Using the unnamed code, we computed the band gap and volume per atom of 7 crystals that contain aluminium at the PBE+U level. The results are listed in the table. The mean atomic mass listed in the table is not a calculated quantity but follows directly from the chemical formula.

| crystal | band gap (eV) | mean atomic mass (u) | volume per atom (Å³) |
|---|---|---|---|
| TiAlBi2O6 (P4/mmm) | 0.00 | 58.88 | 11.85 |
| AlInCu2O4 (P-3m1) | 1.43 | 41.61 | 12.32 |
| Zn2AlGa2InO8 (C2/m) | 2.15 | 38.57 | 11.15 |
| ScAlCu2O4 (P-3m1) | 2.55 | 32.88 | 11.79 |
| YAlO3 (cubic perovskite) | 2.86 | 32.78 | 10.24 |
| ZnAlGaO4 (Imma) | 3.15 | 32.30 | 10.28 |
| Mg3Al (Cu3Au type) | 0.00 | 24.97 | 21.07 |

Values of the volume per atom span the interval between 10.24 Å³, found for YAlO3, and 21.07 Å³, found for Mg3Al. For the majority of entries, a crystal whose volume per atom is larger than that of another has a smaller band gap. This trend is not without exceptions. AlInCu2O4 has a larger volume per atom than TiAlBi2O6 (12.32 Å³ against 11.85 Å³), yet its band gap is larger (1.43 eV against 0.00 eV). The volume per atom of TiAlBi2O6 (11.85 Å³) is close to that of ScAlCu2O4 (11.79 Å³), while the band gap of TiAlBi2O6 (0.00 eV) departs clearly from that of ScAlCu2O4 (2.55 eV).